**Computed maximum atomic spin moment and maximum gap near the Fermi level of selected point defects in crystals that contain oxygen**

The table below lists the maximum atomic spin moment and maximum gap near the Fermi level of 17 point defects in crystals that contain oxygen. All values were calculated with B3LYP in VASP. Before these calculations, the structures were relaxed with a different method, PBEsol.

| crystal | crystal structure | defect | max. spin moment of an atom (μB) | max. gap near the Fermi level (eV) |
|---|---|---|---|---|
| Na2TaNbO6 | R-3 | Na-on-Ta antisite, cell of 40 atoms | 0.43 | 2.286 |
| ScAlO3 | R3 | Zr-doped, cell of 40 atoms | 0.31 | 5.758 |
| ScInO3 | P6_3/mmc | Sc vacancy, cell of 29 atoms | 0.56 | 1.955 |
| HfWO5 | Pmm2 | 5% N | 0.56 | 1.094 |
| GaInCu2O4 | P-3m1 | Ga vacancy, cell of 31 atoms | 0.25 | 0.556 |
| Ba3ZrHf2O9 | P4/mmm | Ba vacancy (site 1 of 2), cell of 29 atoms | 0.06 | 4.442 |
| ScAl3O6 | P-3m1 | Sc vacancy, cell of 39 atoms | 0.39 | 4.630 |
| Mg2Zn3O5 | Imm2 | Fe-doped, cell of 30 atoms | 3.53 | 1.524 |
| AlCuSi2O6 | C2/c | Hg-doped, cell of 40 atoms | 0.42 | 2.390 |
| GeC3O8 | C2 | B-doped, cell of 24 atoms | 0.19 | 5.249 |
| LaLuY2O6 | P3m1 | Mg-doped, cell of 40 atoms | 0.18 | 4.924 |
| TiO2 | P4_2/mnm | Ti vacancy, cell of 23 atoms | 0.86 | 1.740 |
| ZnIn4CdO8 | F-43m | 12.5% N | 0.51 | 1.149 |
| Li2AlGaO4 | C2/m | Cd-doped, cell of 32 atoms | 0.16 | 5.056 |
| Sr2NiMoO6 | I4/m | Cu-doped, cell of 40 atoms | 1.69 | 2.265 |
| Li2O | R-3m | Cd-doped, +1.6% biaxial strain in the (111) plane, cell of 24 atoms | 0.19 | 3.187 |
| FeSbO3 | R3c | Sb vacancy, cell of 29 atoms | 4.09 | 1.485 |

- In most cases, a larger maximum gap near the Fermi level goes together with a smaller maximum atomic spin moment.
- The trend does not hold for Cu-doped Sr2NiMoO6 and the Ga vacancy in GaInCu2O4. Although Cu-doped Sr2NiMoO6 has the larger maximum gap near the Fermi level of the two (2.265 eV against 0.556 eV), its maximum atomic spin moment is larger than that of the Ga vacancy in GaInCu2O4 (1.69 μB against 0.25 μB).
- Of all entries, Zr-doped ScAlO3 shows the largest maximum gap near the Fermi level, at 5.758 eV, while the Ga vacancy in GaInCu2O4 shows the smallest maximum gap near the Fermi level, at 0.556 eV.
- The 3 crystals that contain indium have a mean maximum gap near the Fermi level of 1.220 eV, compared with 3.288 eV for the remaining crystals.